Mean nearest-neighbour distance and density of crystals that contain carbon

Below are calculated values of mean nearest-neighbour distance and density for 11 crystals that contain carbon. The calculations used PBEsol in VASP 6.6.1. Unlike the other columns, the mean atomic mass follows directly from the formula.

```
crystal            mean nearest-neighbour distance (Å)  mean atomic mass (u)  density (g/cm³)
Si2C (Imma)                                     1.8170                 22.73            3.116
ErNi2B2C (I4/mmm)                               1.8402                 53.05            8.422
ScCrC2 (P6_3/mmc)                               1.8591                 30.24            5.001
SnC (R-3m)                                      1.8738                 65.36            6.605
Si7SnC8 (R3m)                                   1.8925                 25.71            3.879
VWC2 (P-6m2)                                    2.0367                 64.70            9.585
Zr2Al4C5 (R-3m)                                 2.0864                 31.86            4.445
Hf2Ta3V2C7 (R3m)                                2.1824                 77.56           12.059
Ta4WMoC6 (P3m1)                                 2.1977                 89.64           13.910
GeSn5C4 (R3m)                                   2.2334                 71.42            6.548
SrAg4CS (P-6m2)                                 2.3325                 80.45            6.585
```

The mean atomic mass and the mean nearest-neighbour distance tend to rise together. Some crystals do not follow this. ErNi2B2C has a higher mean atomic mass than Si7SnC8, at 53.05 u against 25.71 u. Yet its mean nearest-neighbour distance is smaller, at 1.8402 Å against 1.8925 Å. The largest mean nearest-neighbour distance here is 2.3325 Å, for SrAg4CS. The smallest is 1.8170 Å, for Si2C.